We calculated the formation energy and phonon-limited electron mobility at 300 K of 7 crystals with the half-Heusler structure with r2SCAN, using VASP 6.6.1, and collected the results in the table below. Mobilities combine HSE06 bands (VASP) with GGA electron–phonon couplings (Quantum ESPRESSO).

```
crystal  formation energy (eV/atom)  electron mobility at 300 K (cm²/(V s))
LiAlC                        -0.264                                     983
LiGaC                         0.008                                     518
NaSrAs                       -1.050                                     285
LiInC                         0.285                                    6263
TiPtSi                       -1.064                                     233
TiAlAu                       -0.526                                     236
NbInPt                       -0.563                                     794
```

Of all entries, LiInC has the highest formation energy (0.285 eV/atom) and TiPtSi the lowest formation energy (-1.064 eV/atom). The phonon-limited electron mobility at 300 K mostly goes up with the formation energy. LiGaC and LiAlC are an exception. LiGaC has a higher formation energy than LiAlC (0.008 eV/atom and -0.264 eV/atom), but a lower phonon-limited electron mobility at 300 K (518 cm²/(V s) and 983 cm²/(V s)). Averaged over the 3 crystals that contain carbon, the formation energy is 0.010 eV/atom. For the others it is -0.801 eV/atom. Along LiAlC -0.264 eV/atom, LiGaC 0.008 eV/atom, LiInC 0.285 eV/atom, where only one element changes down its group, the formation energy climbs step by step.